# Results for crystals that contain copper: Poisson's ratio and transverse speed of sound

Below are Poisson's ratio and transverse speed of sound for 11 crystals that contain copper. All numbers come from our own PBEsol calculations in VASP.

```
crystal	Poisson's ratio	transverse speed of sound (km/s)
CuSn2 (fluorite)	0.42	1.28
CuAg3Br4 (Pm-3m)	0.40	1.30
CuSbN2 (I-42d)	0.37	2.49
ScGaCu2O4 (P-6m2)	0.35	3.04
ScGaCu2O4 (R-3m)	0.35	3.05
In2Cu2SeS3 (C2)	0.34	2.22
Al3Cu (C2/m)	0.32	3.14
CuAsN2 (I-42d)	0.32	3.31
GaCuSeS (Cc)	0.31	2.58
Ti2AlCu (P4/mmm)	0.29	3.49
CuBSeS (I2_12_12_1)	0.28	3.35
```

For the Poisson's ratio, CuSn2 leads the table with 0.42, and CuBSeS comes last with 0.28. The table shows the Poisson's ratio mostly running against the transverse speed of sound: higher transverse speed of sound, lower Poisson's ratio. ScGaCu2O4 (R-3m) and GaCuSeS do not fit the tendency. With the higher transverse speed of sound (3.05 km/s against 2.58 km/s), ScGaCu2O4 (R-3m) still has the higher Poisson's ratio (0.35 against 0.31). For the 3 entries that contain sulfur, the mean Poisson's ratio comes to 0.31. The other entries give 0.35.